I ran PET-MAD-S 1.6 calculations in UPET 0.3.1 for 10 crystals that contain cadmium, and the table gives the resulting volume per atom and elastic constant C12.

\begin{tabular}{lrr}
\hline
crystal & volume per atom (Å³) & C12 (GPa) \\
\hline
BaCdW2O8 (I-4) & 14.531 & 67.8 \\
Cd4TeS3 (P3m1) & 27.535 & 45.0 \\
Zn2Cd2HgSe5 (P3m1) & 26.534 & 38.8 \\
Mg2Cd2HgSe5 (R3m) & 28.038 & 37.2 \\
CaCd2As2 (P-3m1) & 24.211 & 34.7 \\
CdSnBiSb (R3m) & 36.746 & 33.3 \\
CdPbTeSe (P3m1) & 37.680 & 29.5 \\
CdBi2 (I4\_122) & 35.199 & 23.1 \\
K4CdAs2 (R-3m) & 38.396 & 10.5 \\
K6CdCl8 (Fm-3m) & 32.152 & 7.5 \\
\hline
\end{tabular}

Crystals with a higher elastic constant C12 mostly had a smaller volume per atom. CdPbTeSe and K6CdCl8 did not fit this. The elastic constant C12 of CdPbTeSe was higher (29.5 GPa against 7.5 GPa), but its volume per atom was larger, 37.680 Å³ against 32.152 Å³. The volume per atom ranged from 14.531 Å³ for BaCdW2O8 up to 38.396 Å³ for K4CdAs2.